## Minimum direct gaps in a set of crystals of space group P-3m1

The table below lists minimum direct gaps for 18 crystals of space group P-3m1, calculated with WC in FLEUR. Before these calculations, all structures were relaxed with r2SCAN. The mean atomic masses were worked out from the formulas alone.

| crystal | minimum direct gap (eV) | mean atomic mass (u) |
|---|---|---|
| CsAu3Te2 | 2.260 | 163.17 |
| CsAu3Se2 | 2.153 | 146.96 |
| Sn2PbTe3 | 0.205 | 137.90 |
| SrZn2As2 | 0.249 | 73.64 |
| La2O3 | 3.865 | 65.16 |
| Ce2HfO6 | 1.662 | 61.64 |
| MgCd2O3 | 0.612 | 49.52 |
| BaSr2Zr3O9 | 3.449 | 48.68 |
| Zr2SN2 | 1.571 | 48.50 |
| Mg3As2 | 0.931 | 44.55 |
| YGa5N6 | 0.770 | 43.46 |
| Ba2SrTi3O9 | 1.951 | 43.32 |
| Si2Ge | 0.924 | 42.93 |
| BaSr2Ti3O9 | 2.025 | 40.01 |
| Sc3C2Br | 0.532 | 39.80 |
| MgZnO2 | 1.944 | 30.42 |
| YScAl2O6 | 4.187 | 28.38 |
| CaAl2C2 | 1.813 | 23.61 |

- Mean atomic mass and minimum direct gap do not appear to be connected in any clear way here.
- The minimum direct gap is largest for YScAl2O6, with 4.187 eV, and smallest for Sn2PbTe3, with 0.205 eV.
- A pair close in mean atomic mass but not in minimum direct gap is BaSr2Zr3O9 and Zr2SN2: mean atomic mass 48.68 u and 48.50 u, minimum direct gap 3.449 eV and 1.571 eV.
- The mean minimum direct gap is 2.462 eV for the 8 crystals that contain oxygen and 1.141 eV for the rest.